# Formation energy and density of crystals of space group Pmn2_1

The table lists the formation energy and density of 9 crystals of space group Pmn2_1. The values were calculated with PBE in VASP 6.6.1. Unlike the other values, the mean atomic mass follows directly from the formula.

```
crystal     formation energy (eV/atom)  density (g/cm³)  mean atomic mass (u)
Ag2As2PBr                        0.050             5.10                 79.41
CaMgB8                          -0.215             2.66                 15.09
Pt2GePb                         -0.298            14.29                167.50
PdPtSiGe                        -0.545            10.44                100.55
PdRuSi2                         -0.613             7.72                 65.91
TiMoN                           -0.906             7.19                 52.61
ZrTiPt2Si2                      -1.080            10.26                 97.57
ZrHfN                           -1.261             9.92                 94.57
Mn3O2F4                         -2.118             4.25                 30.31
```

Among these crystals, the density is highest for Pt2GePb and lowest for CaMgB8. The values are 14.29 g/cm³ and 2.66 g/cm³. Crystals with a higher density mostly have a higher mean atomic mass as well. Compare PdRuSi2 and Ag2As2PBr. The density is 7.72 g/cm³ for PdRuSi2 and 5.10 g/cm³ for Ag2As2PBr. The mean atomic mass is 65.91 u for PdRuSi2 and 79.41 u for Ag2As2PBr. So PdRuSi2 has the higher density but the lower mean atomic mass. Although its atoms are heavier, Ag2As2PBr is less dense than PdRuSi2. Its atoms take up more room, 25.9 Å³ per atom against 14.2 Å³. Since density is mean atomic mass over volume per atom, this explains the difference. The mean density is 11.66 g/cm³ for the 3 crystals that contain platinum. It is 6.14 g/cm³ for the rest.

Calculations with PBE usually overestimate volumes slightly. This makes the densities slightly too low. Not every crystal listed here is known to be possible to make. Calculations of this kind cannot decide this, and some of the crystals exist only on paper.